## Outward shift of the neighbours, gap between filled and empty levels and maximum shift of a host atom for a set of point defects in crystals that contain gallium

Calculations with PBEsol in VASP gave the outward shift of the neighbours, gap between filled and empty levels and maximum shift of a host atom of the 7 point defects in crystals that contain gallium in this table.

\begin{tabular}{lrrrrr}
\hline
crystal & crystal structure & defect & mean outward shift of neighbours (Å) & gap between filled and empty levels (eV) & max. shift of a host atom (Å) \\
\hline
Sc2AlGaO6 & R3 & Ga-on-Sc antisite (site 1 of 2), cell of 40 atoms & -0.07 & 4.00 & 0.11 \\
GaN & wurtzite & N-on-Ga antisite, cell of 36 atoms & 0.03 & 0.96 & 0.22 \\
Al3Ga2Sb4As & R3m & As-on-Al antisite (site 2 of 3), cell of 30 atoms & 0.11 & 0.59 & 0.17 \\
Sc3GaN4 & P-43m & Sc vacancy, cell of 31 atoms & 0.25 & 0.40 & 0.28 \\
AlGa2As3 & P3m1 & As-on-Ga antisite (site 2 of 2), +3\% biaxial strain in the (0001) plane, cell of 24 atoms & 0.09 & 0.00 & 0.13 \\
Al2Ga2Sb3As & Pm & Ga-on-Sb antisite (site 1 of 3), cell of 32 atoms & -0.14 & 0.00 & 0.23 \\
GaIn2As3 & P3m1 & As-on-Ga antisite, cell of 24 atoms & 0.07 & 0.00 & 0.11 \\
\hline
\end{tabular}

The mean gap between filled and empty levels is 0.15 eV among the 4 crystals that contain arsenic and 1.79 eV among the rest. The maximum shift of a host atom gives no clear guide to the gap between filled and empty levels here.